Using VASP, we computed the band gaps of 8 crystals of space group R32 at the LDA level. The results are listed in the table. The geometries underlying these results were relaxed with PBE in a preceding step. Unlike the other columns, the mean atomic mass does not result from the calculations and is obtained from the formula alone.

\begin{tabular}{lrr}
\hline
crystal & band gap (eV) & mean atomic mass (u) \\
\hline
Zr3O & 0.0 & 72.4 \\
SrHfTi2O6 & 0.0 & 45.8 \\
ScInO3 & 2.7 & 41.6 \\
NaLiNb2S6 & 0.0 & 40.8 \\
ScGaO3 & 3.6 & 32.5 \\
Sc4S3O3 & 1.2 & 32.4 \\
NaLiNb2O6 & 2.1 & 31.2 \\
ScAlO3 & 4.2 & 24.0 \\
\hline
\end{tabular}

Each step down the group in the series ScAlO3 4.2 eV, ScGaO3 3.6 eV, ScInO3 2.7 eV is accompanied by a decrease in the band gap. The mean atomic mass and the band gap are inversely correlated: where the mean atomic mass is higher, the band gap is usually smaller. For ScInO3 and Sc4S3O3 the trend is reversed: ScInO3 has the higher mean atomic mass of the two (41.6 u against 32.4 u), while its band gap is larger (2.7 eV against 1.2 eV).